Volume per atom and density for a set of crystals that contain antimony

Listed are 17 crystals that contain antimony together with their volume per atom and density. The values were calculated in tblite with GFN1-xTB.

```
crystal,structure,volume per atom (Å³),density (g/cm³)
In4SbAs3,Pmm2,29.64,5.644
In4SbAs3,P-43m,29.73,5.625
In4SbAs2P,Aem2,29.09,5.435
Ga4SbAs3,Pm,25.29,5.133
Ga4SbAs3,R3m,25.31,5.130
B12BiSb2As3P6,Pm,13.47,5.098
Ga6SbAs5,P3m1,24.91,5.081
Ga7Sb2As4P,R3m,25.20,4.999
AlGa6SbAs6,Cm,24.35,4.952
AlGa4SbAs4,R3m,24.54,4.921
In5SbP4,R3m,27.89,4.881
Ga4SbP3,P-43m,23.93,4.282
Al6GaSbAs6,Cm,22.48,4.236
Al2Ga6Sb2AsP5,Pm,23.55,4.168
B6SbP2N3,P31m,10.02,4.012
B6SbN5,P-62m,10.21,3.479
B8SbN7,Fmm2,10.20,3.117
```

Of all entries, the volume per atom is largest for In4SbAs3 (P-43m) and smallest for B6SbP2N3, the values being 29.73 Å³ and 10.02 Å³ respectively. Taken as a whole, the data suggest that a higher density is usually accompanied by a larger volume per atom. The tendency does not hold for B12BiSb2As3P6 and In5SbP4. With a density of 5.098 g/cm³, B12BiSb2As3P6 exceeds In5SbP4 (4.881 g/cm³) in this respect, but its volume per atom of 13.47 Å³ is smaller than that of In5SbP4, which is 27.89 Å³. The density equals the mean atomic mass divided by the volume per atom. With the mass in u and the volume in Å³, multiplying by 1.6605 gives the density in g/cm³. Averaged over the 4 crystals that contain boron, the volume per atom is 10.97 Å³. For the others it is 25.84 Å³. Although the density of Ga4SbAs3 (Pm) (5.133 g/cm³) is close to that of B12BiSb2As3P6 (5.098 g/cm³), their volume per atom values, 25.29 Å³ and 13.47 Å³, are distinctly different.